I ran PBEsol calculations in the unnamed plane-wave code for 7 crystals that contain tantalum. The table gives the resulting density, minimum optical phonon frequency, maximum zone-centre phonon frequency without LO shift and formation energy for each of them.

| crystal | density (g/cm³) | min. optical phonon at Γ (cm⁻¹) | max. phonon at Γ, no LO shift (cm⁻¹) | formation energy (eV/atom) |
|---|---|---|---|---|
| Sr2ZrTaO6 (I4/m) | 6.8 | -49 | 777.28 | -3.159 |
| TiTaSi (P3m1) | 8.8 | 57 | 367.47 | -0.118 |
| TaAlMoC (P-6m2) | 9.6 | 69 | 671.13 | -0.394 |
| MgTiTa2O8 (P2) | 7.1 | 100 | 838.50 | -2.969 |
| TiTaVC2 (R3m) | 8.9 | 112 | 683.62 | -0.656 |
| Ta2AgRu (I4/mmm) | 14.8 | 118 | 210.34 | 0.073 |
| TiTaAl5Mo (P4/mmm) | 6.1 | 127 | 337.22 | -0.256 |

A higher formation energy tends to come with a lower maximum zone-centre phonon frequency without LO shift here, although the pattern is not strict. Among the exceptions I count TiTaSi and TiTaAl5Mo. Here the crystal with the higher formation energy, TiTaSi (-0.118 eV/atom against -0.256 eV/atom), has the higher maximum zone-centre phonon frequency without LO shift (367.47 cm⁻¹ against 337.22 cm⁻¹). No crystal in the table has a maximum zone-centre phonon frequency without LO shift above that of MgTiTa2O8 (838.50 cm⁻¹) or below that of Ta2AgRu (210.34 cm⁻¹). If a frequency in this table is negative, read it as imaginary. I treat an imaginary frequency as a sign that the structure is not stable in the form given here.